Lattice parameter a and density of crystals with the rock-salt structure

We calculated the lattice parameter a and density of 8 crystals with the rock-salt structure. The method was PBEsol+D4, and the program was VASP. The mean atomic mass comes from the formula alone, not from the calculations.

```
crystal  mean atomic mass (u)  a (Å)  density (g/cm³)
CoO                     37.47   4.15              7.0
NbSi                    60.50   5.08              6.1
InP                     72.90   5.42              6.1
KI                      83.00   6.95              3.3
BaS                     84.70   6.33              4.4
HfB                     94.65   4.77             11.6
SnSe                    98.84   5.90              6.4
LaTe                   133.25   6.35              6.9
```

The lattice parameter a is largest for KI (6.95 Å) and smallest for CoO (4.15 Å). The density and the lattice parameter a tend to move in opposite ways. A higher density usually comes with a smaller lattice parameter a.

NbSi and LaTe are a counterexample. With 6.9 g/cm³ against 6.1 g/cm³, LaTe has the higher density. But its lattice parameter a is larger: 6.35 Å, against 5.08 Å for NbSi. CoO and LaTe are close in density, with 7.0 g/cm³ and 6.9 g/cm³. In lattice parameter a they are far apart, at 4.15 Å and 6.35 Å.